For 7 lithium vacancies we now have maximum shift of a host atom, defect formation energy and outward shift of the neighbours, calculated at the PBEsol level in GPAW 26.7.0. They are all in the table.

```
crystal   crystal structure                                                                                       defect  max. shift of a host atom (Å)  defect formation energy (eV)  mean outward shift of neighbours (Å)
LiCl              rock salt                                                                 Li vacancy, cell of 31 atoms                           0.07                         4.842                                  0.06
Li5BrCl4               Immm                                                   Li vacancy (site 3 of 3), cell of 29 atoms                           0.11                         4.403                                  0.03
Li4BrCl3               C2/m  Li vacancy (next to 1 Br and 5 Cl), +3% biaxial strain in the (001) plane, cell of 31 atoms                           0.19                         4.355                                  0.09
LiSrH3     cubic perovskite                                                                 Li vacancy, cell of 39 atoms                           0.06                         2.968                                  0.04
Li3Bi              P6_3/mmc                                                   Li vacancy (9-fold site), cell of 23 atoms                           0.09                         1.404                                 −0.08
LiCu3                I4/mmm                                                                 Li vacancy, cell of 31 atoms                           0.05                         1.367                                 −0.05
Li6SbAs                R-3m                                   Li vacancy (next to 1 As, 4 Li and 3 Sb), cell of 31 atoms                           0.83                         0.943                                 −0.35
```

Of all crystals in the table, the Li vacancy in Li4BrCl3 has the largest outward shift of the neighbours (0.09 Å) and the Li vacancy in Li6SbAs the smallest outward shift of the neighbours (−0.35 Å). Roughly speaking, outward shift of the neighbours follows defect formation energy: a higher defect formation energy mostly goes with a larger outward shift of the neighbours. The Li vacancy in LiCl and the Li vacancy in Li4BrCl3 don't fit this. The defect formation energy of the Li vacancy in LiCl is higher (4.842 eV vs. 4.355 eV), but its outward shift of the neighbours of 0.06 Å is smaller than the 0.09 Å of the Li vacancy in Li4BrCl3. Mean outward shift of the neighbours: 0.06 Å for the 3 crystals that contain chlorine, −0.11 Å for all others. The defects are neutral, and their energies are for atoms exchanged with the pure elements.